Crystals of two elements and their calculated density and mean nearest-neighbour distance

Below are calculated values of the density and mean nearest-neighbour distance for 10 crystals of two elements, obtained with GFN1-xTB in tblite 0.8.0. Unlike the other columns, the mean atomic mass comes straight from the chemical formula and was not calculated.

```
crystal       density (g/cm³)  mean nearest-neighbour distance (Å)  mean atomic mass (u)
SiSn2 (Imma)             5.02                               2.6129                    89
SiSn3 (Imm2)             5.20                               2.5968                    96
Ge7Pb (Pmm2)             5.68                               2.5266                    89
Si5Ge7 (P3)              3.85                               2.4572                    54
Ti3C2 (R3m)              4.80                               2.1062                    34
Ga2O3 (R-3c)             5.97                               1.9335                    37
SiC (Amm2)               2.91                               1.8579                    20
SiC (Cm)                 2.97                               1.7925                    20
SiC3 (P-6m2)             2.18                               1.6739                    16
SiC4 (R3m)               3.32                               1.6318                    15
```

The mean atomic mass and the density broadly rise together: a higher mean atomic mass usually comes with a higher density. SiSn2 and Ga2O3 run against this tendency. Although the mean atomic mass of SiSn2 is higher, 89 u as against 37 u, its density (5.02 g/cm³) is lower than that of Ga2O3 (5.97 g/cm³).

Density is the mean atomic mass divided by the volume per atom, and this explains why SiSn2 is less dense than Ga2O3 despite its heavier atoms: each atom takes up more room, 29.3 Å³ compared with 10.4 Å³. The mean density is 3.24 g/cm³ among the 5 crystals that contain carbon and 5.14 g/cm³ among those that do not. Ga2O3 stands out with the highest density, 5.97 g/cm³, whereas the lowest value, 2.18 g/cm³, is found for SiC3.